Outward shift of the neighbours, maximum gap near the Fermi level and maximum shift of a host atom for point defects in crystals that contain oxygen

For 6 point defects in crystals that contain oxygen, VASP calculations at the PBE level give the outward shift of the neighbours, maximum gap near the Fermi level and maximum shift of a host atom shown below.

```
crystal,crystal structure,defect,mean outward shift of neighbours (Å),max. gap near the Fermi level (eV),max. shift of a host atom (Å)
MgCdSn2O6,R3,"Mg-on-Cd antisite, cell of 40 atoms",-0.12,1.70,0.16
HfTi2GeO8,P2/m,"Ge-on-Ti antisite, cell of 24 atoms",-0.04,1.72,0.07
Si3GeO8,C2/m,"O vacancy (site 1 of 3), cell of 35 atoms",-0.04,3.22,0.27
MgZn4O5,Cm,"Mg-on-Zn antisite (site 1 of 4), cell of 30 atoms",-0.02,1.22,0.03
TaNbO5,P2_1/m,"Ta-on-Nb antisite, cell of 28 atoms",0.00,2.00,0.04
Si2GeSnO8,Cmm2,"Sn-on-Si antisite (site 2 of 2), cell of 24 atoms",0.17,2.32,0.22
```

The maximum gap near the Fermi level is largest for the O vacancy in Si3GeO8, at 3.22 eV, and smallest for the Mg-on-Zn antisite in MgZn4O5, at 1.22 eV. The maximum gap near the Fermi level is mostly larger where the maximum shift of a host atom is larger.

The Mg-on-Cd antisite in MgCdSn2O6 and the Ta-on-Nb antisite in TaNbO5 break the pattern. The maximum shift of a host atom of the Mg-on-Cd antisite in MgCdSn2O6 is larger (0.16 Å against 0.04 Å), but its maximum gap near the Fermi level is smaller (1.70 eV against 2.00 eV). For the 3 crystals that contain germanium, the mean maximum gap near the Fermi level comes to 2.42 eV. The remaining crystals give 1.64 eV.